For 7 crystals that contain zinc, the formation energy, Young's modulus and Debye temperature were computed with PET-OMAD-S+D3(BJ) in UPET 0.3.1, and the results appear in the table. The average atomic mass came from the formula alone, not from the calculations.

<table>
<tr><th>crystal</th><th>structure</th><th>formation energy (eV/atom)</th><th>Young's modulus (GPa)</th><th>mean atomic mass (u)</th><th>elastic Debye temperature (K)</th></tr>
<tr><td>Zn2GeSnN4</td><td>Pc</td><td>-0.270</td><td>199</td><td>47</td><td>498.2</td></tr>
<tr><td>Zn3GaBN4</td><td>Cc</td><td>-0.189</td><td>81</td><td>37</td><td>353.8</td></tr>
<tr><td>Zn4SiGeSn2N8</td><td>P1</td><td>-0.414</td><td>207</td><td>44</td><td>520.9</td></tr>
<tr><td>Mg3Zn2Cd3S8</td><td>Pm</td><td>-1.017</td><td>51</td><td>50</td><td>265.3</td></tr>
<tr><td>ZnCd3Se4</td><td>Pc</td><td>-0.503</td><td>44</td><td>90</td><td>189.5</td></tr>
<tr><td>ZnIn2Se4</td><td>Aem2</td><td>-0.503</td><td>55</td><td>87</td><td>217.9</td></tr>
<tr><td>Zn2Cu4SiGeSe8</td><td>Amm2</td><td>-0.296</td><td>73</td><td>70</td><td>267.6</td></tr>
</table>

The highest Young's modulus belonged to Zn4SiGeSn2N8 (207 GPa), the lowest to ZnCd3Se4 (44 GPa). Broadly, the crystals with the higher Young's moduli were also those with the higher Debye temperatures. The tendency did not hold for ZnIn2Se4 and Mg3Zn2Cd3S8. Although ZnIn2Se4 had the higher Young's modulus, 55 GPa against 51 GPa, its Debye temperature was lower (217.9 K against 265.3 K). The 3 crystals that contain nitrogen had a mean Young's modulus of 162 GPa, the rest one of 56 GPa.